This table holds calculated outward shift of the neighbours, maximum shift of a host atom and maximum gap near the Fermi level of 16 point defects in crystals that contain nitrogen. Method: PBE, program: unnamed code.

| crystal | crystal structure | defect | mean outward shift of neighbours (Å) | max. shift of a host atom (Å) | max. gap near the Fermi level (eV) |
|---|---|---|---|---|---|
| GaIn5N6 | Pmm2 | N vacancy (site 3 of 4), cell of 23 atoms | 0.0 | 0.2 | 0.35 |
| Sc8Al2GaInN12 | P-1 | N vacancy (site 6 of 6), cell of 23 atoms | 0.1 | 0.1 | 0.35 |
| AlIn2N3 | P3m1 | N vacancy (site 6 of 6), cell of 47 atoms | 0.1 | 0.3 | 0.40 |
| Ge5SnN8 | Pm | Ge vacancy (site 1 of 5), cell of 27 atoms | 0.0 | 0.2 | 0.61 |
| Ga4P3N | P-4m2 | P-on-N antisite, cell of 32 atoms | 0.3 | 0.3 | 0.62 |
| Ge2SiN4 | R3m | N vacancy (site 3 of 4), cell of 27 atoms | 0.0 | 0.0 | 0.76 |
| SiGe2Sn3N8 | Pm | Sn-on-Ge antisite (site 1 of 2), cell of 28 atoms | 0.1 | 0.2 | 0.92 |
| Al2Ga3InN6 | Cm | N-on-Al antisite (site 1 of 2), cell of 36 atoms | 0.1 | 0.3 | 0.99 |
| Sc4AlInN6 | C2/m | Sc vacancy (site 2 of 2), cell of 23 atoms | 0.2 | 0.2 | 1.33 |
| YSc2In3N6 | Cm | Sc-on-In antisite (site 1 of 3), cell of 24 atoms | -0.1 | 0.1 | 1.38 |
| Y2AlGa2InN6 | P1 | N vacancy (site 4 of 6), cell of 35 atoms | -0.1 | 0.2 | 1.54 |
| Si2GeN4 | Imma | Si vacancy (6-fold site), cell of 27 atoms | 0.4 | 0.6 | 1.62 |
| ScInN2 | R-3m | Sc-on-In antisite, cell of 28 atoms | -0.1 | 0.1 | 1.76 |
| Al3Ga2InN6 | P3m1 | Al-on-In antisite, cell of 48 atoms | -0.2 | 0.2 | 1.77 |
| Si3Ge3N8 | Pm | Si vacancy (site 2 of 3), cell of 27 atoms | 0.1 | 0.2 | 2.18 |
| AlN | P6_3/mmc | Al vacancy, cell of 47 atoms | 0.1 | 0.2 | 3.40 |

A similar maximum gap near the Fermi level need not mean a similar outward shift of the neighbours. The Ge vacancy in Ge5SnN8 has 0.61 eV and 0.0 Å, the P-on-N antisite in Ga4P3N has 0.62 eV and 0.3 Å. Between the maximum gap near the Fermi level and the outward shift of the neighbours of these crystals no clear connection appears.